Here are 6 crystals that contain arsenic. The columns show band gaps. These are calculated values. The method is SCAN, and the program is VASP 6.6.1. A separate method was used for the structures. They were relaxed with r2SCAN first. One column is not computed: the mean atomic mass. It is taken from the formula.

```
crystal     structure  mean atomic mass (u)  band gap (eV)
Cd2SiSnAs4       Fmm2                 83.91          0.000
AlInSbAs           Pm                 84.62          0.000
Al2InBi2As         Cm                110.28          0.000
In3As2P         I-4m2                 87.55          0.196
Na3Ag3As2        R-3m                 67.80          0.479
Al6AsN5            Cm                 25.57          1.651
```

The band gap and the mean atomic mass tend to move in opposite directions. A larger band gap usually comes with a lower mean atomic mass. An exception is In3As2P compared with Cd2SiSnAs4. Its band gap is larger: 0.196 eV versus 0.000 eV. Its mean atomic mass is higher: 87.55 u versus 83.91 u.

These calculations do not show whether every crystal here can be made. Some exist only on paper.